# Crystals that contain titanium: formation energy, density, density of states near the Fermi level and volume per atom

Values for formation energy, density, density of states near the Fermi level and volume per atom of 10 crystals that contain titanium come from PBE calculations run in GPAW 26.7.0.

```
crystal      structure  formation energy (eV/atom)  density (g/cm³)  DOS within 0.2 eV of the Fermi level (states/eV per atom)  volume per atom (Å³)
TiMo3N4          P-3m1                       -0.69            8.151                                                      0.437                  10.0
TiSiGe            Fdd2                       -0.46            5.423                                                      0.372                  15.2
TiGa8           I4/mmm                       -0.04            6.338                                                      0.660                  17.6
TiAg3       Cu3Au type                        0.20            8.557                                                      1.387                  18.0
TiAl3           P4/mmm                       -0.17            3.240                                                      0.762                  16.5
Ti4AlInP2        P-6m2                       -0.72            4.652                                                      0.452                  17.6
TiW4              C2/m                       -0.06           16.201                                                      0.635                  16.1
SrTiGa2Pt2        Imm2                       -0.63            9.145                                                      0.692                  20.1
TiTa2C3          P-3m1                       -0.77           11.307                                                      0.314                  10.9
ZrHfTi2N4         P2/m                       -1.68            8.098                                                      0.406                  10.8
```

The density of states near the Fermi level ranges from 0.314 states/eV per atom for TiTa2C3 to 1.387 states/eV per atom for TiAg3. Where the volume per atom is larger, the density of states near the Fermi level is mostly higher as well. One exception is TiSiGe. Its volume per atom is larger than that of TiMo3N4 (15.2 Å³ vs 10.0 Å³), but its density of states near the Fermi level is lower (0.372 states/eV per atom vs 0.437 states/eV per atom).